The table below lists the formation energy and maximum atomic spin moment of 13 crystals of space group Pmm2 that contain palladium. All values were calculated with PBEsol in Quantum ESPRESSO.

```
crystal	formation energy (eV/atom)	max. spin moment of an atom (μB)
MnFe2Pd4Pt5	-0.20	3.737
MnFe2Ni5Pd4	-0.07	3.321
MnFeNi5Pd	-0.08	3.278
Fe2Ni2PdPt3	-0.15	3.159
Fe2Ni3PdPt2	-0.13	3.110
FeNi2Pd	-0.06	3.065
FeCo2Pd3	0.02	3.034
MnCoNi5Pd	0.01	2.998
FeCoPd	0.00	2.934
Fe4Ni2PdPt	-0.07	2.873
MnCo2Ni4Pd	0.04	2.680
Co6NiPd	0.05	1.778
Co2Ni3PdRu2	0.20	1.581
```

There is a tendency here: a higher formation energy usually goes along with a smaller maximum atomic spin moment. Here is one case that does not fit: the formation energy is 0.02 eV/atom for FeCo2Pd3 and -0.07 eV/atom for Fe4Ni2PdPt, while the maximum atomic spin moment is 3.034 μB for FeCo2Pd3 and 2.873 μB for Fe4Ni2PdPt, so FeCo2Pd3 has the larger maximum atomic spin moment of the two. The maximum atomic spin moment runs from 1.581 μB for Co2Ni3PdRu2 up to 3.737 μB for MnFe2Pd4Pt5. The 9 crystals that contain iron have a mean maximum atomic spin moment of 3.168 μB. For the others, the mean is 2.259 μB.